Worked example: the volume per atom and density of crystals that contain indium

The following table gives calculated values for the volume per atom and density of 9 crystals that contain indium. The calculations were carried out in UPET with PET-OMat-S. The column of mean atomic masses requires no calculation of this kind, since it is determined by the formula alone.

| crystal | structure | mean atomic mass (u) | volume per atom (Å³) | density (g/cm³) |
|---|---|---|---|---|
| Cs2InAuCl6 | Pmn2_1 | 79 | 33.592 | 3.907 |
| LiInTl2Cl6 | P-3m1 | 74 | 28.867 | 4.275 |
| AlInSbP | P3m1 | 74 | 27.951 | 4.374 |
| Al2In2As3P | Fmm2 | 67 | 25.571 | 4.378 |
| AlGaInSb3 | Cc | 96 | 32.097 | 4.973 |
| GaInSbAs | P222_1 | 95 | 29.848 | 5.302 |
| Ga3In4Sb6As | R3m | 105 | 32.742 | 5.339 |
| La2Ga5In5Ni | I-4m2 | 97 | 23.859 | 6.741 |
| MnInNiAu | P4/nmm | 106 | 16.242 | 10.874 |

Among these crystals, the density is highest for MnInNiAu and lowest for Cs2InAuCl6, with values of 10.874 g/cm³ and 3.907 g/cm³ respectively. When we compare density and mean atomic mass, we find that the two tend to rise together: a higher density mostly goes with a higher mean atomic mass.

The trend does not hold for Al2In2As3P and Cs2InAuCl6. Although the density of Al2In2As3P is higher (4.378 g/cm³ compared with 3.907 g/cm³), its mean atomic mass of 67 u is lower than the 79 u of Cs2InAuCl6. Why is Cs2InAuCl6 less dense than Al2In2As3P when its atoms are heavier? Its atoms take up more room (33.592 Å³ against 25.571 Å³), and since density is the mean atomic mass divided by the volume per atom, this is enough to give Cs2InAuCl6 the lower density.